What follows is a table of work function and density of states near the Fermi level for 12 films that contain palladium, computed with VASP at the r2SCAN level. The crystal structures used here had already been relaxed with PBEsol before these calculations were run.

```
crystal         crystal structure                    film  work function (eV)  DOS within 0.2 eV of the Fermi level (states/eV per atom)
SrPd2Ge2(100)              I4/mmm                   6.5 Å               3.659                                                      0.469
LaPd2Ge2(100)              I4/mmm                   8.7 Å               4.003                                                      0.577
Pd3P(010)                    Pnma                   7.4 Å               4.661                                                      0.364
PdGe(001)                    Pnma                   6.2 Å               4.431                                                      0.449
CoPd(100)                       –  8 Å, Pd at the surface               4.404                                                      0.856
PdPb2(101)                 I4/mcm                   6.7 Å               3.987                                                      0.723
PdIr(11-20)                  R-3m                   8.2 Å               4.832                                                      1.349
BaZnPdSb2(110)             P4/nmm                   7.1 Å               3.829                                                      0.439
MnPdGe(10-10)               P-62m                  16.3 Å               4.482                                                      0.355
Pd3Sb2As4(001)                  –  9 Å, Sb at the surface               4.736                                                      0.368
PdAs2(001)                      –  9 Å, As at the surface               4.984                                                      0.408
Co3Pd2Ir(100)                   –  8 Å, Ir at the surface               4.526                                                      0.830
```

The work function is largest for PdAs2(001), with 4.984 eV, and smallest for SrPd2Ge2(100), with 3.659 eV. In this table, the work function and the density of states near the Fermi level show no clear relation to each other.